# Net spin moment per atom, density of states near the Fermi level and degree of spin polarisation near the Fermi level in a set of crystals that contain manganese

Below are net spin moment per atom, density of states near the Fermi level and degree of spin polarisation near the Fermi level for 11 crystals that contain manganese. They come from calculations with LDA, carried out in GPAW 26.7.0. These calculations start from structures relaxed earlier with PBEsol. The mean atomic mass needs no calculation, since it follows from the formula of each crystal.

| crystal | structure | net moment per atom (μB) | mean atomic mass (u) | DOS within 0.2 eV of the Fermi level (states/eV per atom) | degree of spin polarisation (%) |
|---|---|---|---|---|---|
| Ba2VMnO6 | Pmm2 | 0.338 | 48 | 0.230 | 4.14 |
| La2MnNiS6 | Fm-3m | 0.340 | 58 | 0.339 | 12.65 |
| MnZnGe | P4/nmm | 0.567 | 64 | 0.573 | 0.87 |
| MnCuF4 | Cmmm | 0.667 | 32 | 0.438 | 99.99 |
| MnCoGe | P6_3/mmc | 0.880 | 62 | 0.833 | 16.24 |
| MnGaNiPt | F-43m | 0.993 | 95 | 0.631 | 27.91 |
| MnRhGe | P-62m | 1.249 | 77 | 0.664 | 43.80 |
| MnFe3NiPd | Pm | 1.404 | 65 | 1.379 | 13.86 |
| MnFeNiPt | P4mm | 1.834 | 91 | 1.393 | 56.38 |
| MnCo | CsCl type | 1.958 | 57 | 1.038 | 78.45 |
| Mn2CoPd | P4/mmm | 2.183 | 69 | 0.745 | 36.46 |

Broadly, a higher density of states near the Fermi level comes with a larger net spin moment per atom in this table, although the pattern is not strict. The tendency does not hold for MnFe3NiPd and Mn2CoPd. Although MnFe3NiPd has the higher density of states near the Fermi level, 1.379 states/eV per atom compared with 0.745 states/eV per atom, its net spin moment per atom of 1.404 μB is smaller than the 2.183 μB of Mn2CoPd. For the 3 entries that contain cobalt, the mean net spin moment per atom is 1.674 μB. The remaining entries give 0.924 μB.